The table lists the mean nearest-neighbour distance, work function and surface energy of 15 films with (100) faces that contain silicon, which we calculate with PBEsol in the unnamed plane-wave code.

```
crystal          crystal structure    film  mean nearest-neighbour distance (Å)  work function (eV)  surface energy (J/m²)
AgSi4(100)                    Fmmm   9.8 Å                                2.437                 4.6                  0.392
BaPdSiGe2(100)                I4mm   6.8 Å                                2.652                 3.7                  0.887
LaSi2(100)                I4_1/amd  10.7 Å                                2.580                 3.5                  1.179
LaCoSi(100)                 P4/nmm  10.0 Å                                2.450                 3.0                  1.298
LaRhSi3(100)                  I4mm  10.6 Å                                2.500                 3.9                  1.341
HfNiSi2(100)                Pmn2_1   7.7 Å                                2.405                 4.2                  1.603
TiSiGe(100)                   C2/c   4.2 Å                                2.461                 4.4                  1.645
Ti3MoSi2C6(100)                 C2   4.8 Å                                1.864                 4.3                  1.659
ThPt2Si2(100)               P4/nmm   8.5 Å                                2.534                 4.1                  1.659
Co2NiSi6(100)               I4/mmm   3.8 Å                                2.274                 4.8                  1.809
HfTiSi3Ge(100)                  C2   6.5 Å                                2.556                 4.2                  1.906
ZrTiSi2(100)                P2_1/m   5.1 Å                                2.578                 3.8                  2.029
CoRuSiGe(100)                 P2_1   4.6 Å                                2.347                 4.6                  2.257
NiSi(100)                     Pnma   7.6 Å                                2.260                 4.9                  2.428
HfTiMo2Si4(100)               C2/m  12.5 Å                                2.466                 4.0                  2.466
```

Where the work function is larger, the mean nearest-neighbour distance is usually smaller. An exception is HfTiSi3Ge(100), whose work function of 4.2 eV is larger than that of LaCoSi(100) (3.0 eV), while its mean nearest-neighbour distance, 2.556 Å, is larger than that of LaCoSi(100), 2.450 Å.